## Computed density, band gap and volume per atom for crystals that contain aluminium

Below are calculated density, band gap and volume per atom for 7 crystals that contain aluminium. The values come from PBE+U calculations run in SIESTA 5.4.2. The mean atomic mass follows directly from the composition and is not a calculated quantity.

```
crystal            density (g/cm³)  mean atomic mass (u)  band gap (eV)  volume per atom (Å³)
TaAlO4 (P-4m2)                 7.5                    45            3.0                 10.06
AlCuO2 (R-3m)                  4.9                    31            1.9                 10.35
AlCuW2O8 (P2)                  7.5                    49            1.1                 10.85
ScAlCu2O4 (C2/m)               4.6                    33            2.1                 11.76
YAl2Cu3O6 (C2/m)               5.0                    36            1.9                 12.00
LaAl2Cu3O6 (C2/m)              5.2                    40            1.9                 12.68
La2AlCu3O6 (C2/m)              5.3                    49            2.4                 15.47
```

A higher mean atomic mass mostly goes with a higher density. Compare La2AlCu3O6 and TaAlO4: mean atomic mass 49 u and 45 u, density 5.3 g/cm³ and 7.5 g/cm³. Despite the higher mean atomic mass, La2AlCu3O6 has the lower density. For La2AlCu3O6, the heavier atoms are more than offset by the larger volume per atom (15.47 Å³ against 10.06 Å³ for TaAlO4). As a result La2AlCu3O6 has the lower density.